The data set covers 11 point defects in crystals that contain phosphorus. Their change in volume per atom and distance to the site's neighbours are computed values, from PBEsol calculations run in VASP 6.6.1.

| crystal | crystal structure | defect | change in volume (%) | mean distance to neighbours (Å) |
|---|---|---|---|---|
| Na2CuP | Cmcm | Se-doped, cell of 32 atoms | 0.398 | 2.341 |
| AlIn4P5 | R3m | 20% Ge | 3.132 | 2.580 |
| In3P2N | Pm | O-doped, cell of 24 atoms | 0.955 | 2.305 |
| GdP | rock salt | 25% S | -1.787 | 2.810 |
| NbP | I4_1md | W-doped, cell of 36 atoms | -0.517 | 2.491 |
| InBPN | P3m1 | 11.1% Sn | 2.258 | 2.288 |
| In5As4P | R3m | Si-doped, cell of 30 atoms | -0.483 | 2.561 |
| BP | zinc blende | Ge-doped, cell of 54 atoms | 0.574 | 2.044 |
| Ga4AsP3 | R3m | Ge-doped, cell of 32 atoms | 0.811 | 2.405 |
| ZnGeP2 | I-42d | 10% Au | 0.324 | 2.381 |
| Nb2AsP | Cm | 16.7% Hf | 2.003 | 2.628 |

Across the set, distance to the site's neighbours ranges from 2.044 Å for Ge-doped BP to 2.810 Å for GdP with 25% S. There is no discernible trend connecting distance to the site's neighbours with change in volume per atom in this set. Although their distance to the site's neighbours is almost identical, 2.580 Å for AlIn4P5 with 20% Ge and 2.561 Å for Si-doped In5As4P, the two differ markedly in change in volume per atom: 3.132 % against -0.483 %.